Table of refractive index and density, crystals of space group Immm

Calculations with PBEsol in VASP 6.6.1 were carried out for 9 crystals of space group Immm. The table gives the resulting refractive index and density.

| crystal | long-wavelength refractive index | density (g/cm³) |
|---|---|---|
| Na3BrCl2 | 1.64 | 2.6 |
| Rb6Te2Se | 1.87 | 3.3 |
| Cs3BrCl2 | 1.60 | 3.5 |
| TiSi3O8 | 2.14 | 4.2 |
| Mg2ZnO3 | 1.95 | 4.7 |
| Ti3SnO8 | 2.61 | 5.0 |
| Zr3TiO8 | 2.40 | 5.1 |
| TiGe3O8 | 2.29 | 5.6 |
| TiSn3O8 | 2.27 | 6.2 |

The refractive index ranges from 1.60 for Cs3BrCl2 to 2.61 for Ti3SnO8. A higher density generally goes together with a higher refractive index in this table.

The tendency does not hold for TiSn3O8 and Ti3SnO8. Although the density of TiSn3O8 is higher (6.2 g/cm³, compared with 5.0 g/cm³), its refractive index of 2.27 is lower than the 2.61 of Ti3SnO8. Averaged over the 5 crystals that contain titanium, the refractive index is 2.34. For the others the average is 1.77. Along TiSi3O8 2.14, TiGe3O8 2.29, TiSn3O8 2.27, where a single element moves down its group, the refractive index rises at some steps and falls at others.